Gathered in the table are 12 crystals of space group P6_3/mmc, together with their volume per atom, density and maximum zone-centre phonon frequency without LO shift as calculated with MACE using MACE-MPA-0. Unlike the other entries, the mean atomic mass is taken from the formula rather than from the calculations.

| crystal | volume per atom (Å³) | density (g/cm³) | max. phonon at Γ, no LO shift (cm⁻¹) | mean atomic mass (u) |
|---|---|---|---|---|
| Li3P | 14.792 | 1.45 | 438 | 12.95 |
| RbVCl3 | 26.660 | 3.02 | 256 | 48.55 |
| BaAl2P2 | 24.278 | 3.46 | 405 | 50.65 |
| RbLiTe2 | 39.274 | 3.67 | 199 | 86.90 |
| LiMgSn | 22.060 | 3.76 | 272 | 49.98 |
| GaInSe3 | 25.591 | 5.47 | 234 | 84.29 |
| Ba3Nb2SnO9 | 17.070 | 5.58 | 761 | 57.37 |
| VPbS3 | 20.385 | 5.77 | 345 | 70.86 |
| Zr3C2 | 15.896 | 6.22 | 574 | 59.54 |
| WAs2 | 18.884 | 9.78 | 280 | 111.23 |
| Pt2Si3 | 16.036 | 9.83 | 326 | 94.88 |
| Ta3C2 | 13.231 | 14.23 | 606 | 113.37 |

Taken together, the entries show the volume per atom falling as the maximum zone-centre phonon frequency without LO shift grows in most cases, so that a higher maximum zone-centre phonon frequency without LO shift mostly goes with a smaller volume per atom. One pair that goes against it is BaAl2P2 and WAs2. Although BaAl2P2 has the higher maximum zone-centre phonon frequency without LO shift, 405 cm⁻¹ compared with 280 cm⁻¹, its volume per atom of 24.278 Å³ is larger than the 18.884 Å³ of WAs2.

Another case runs against the tendency. Although the maximum zone-centre phonon frequency without LO shift of Ba3Nb2SnO9 (761 cm⁻¹) is higher than that of Li3P (438 cm⁻¹), its volume per atom, at 17.070 Å³, is larger than the 14.792 Å³ found for Li3P. At one end of the range of maximum zone-centre phonon frequencies without LO shift stands Ba3Nb2SnO9 with 761 cm⁻¹, at the other RbLiTe2 with 199 cm⁻¹.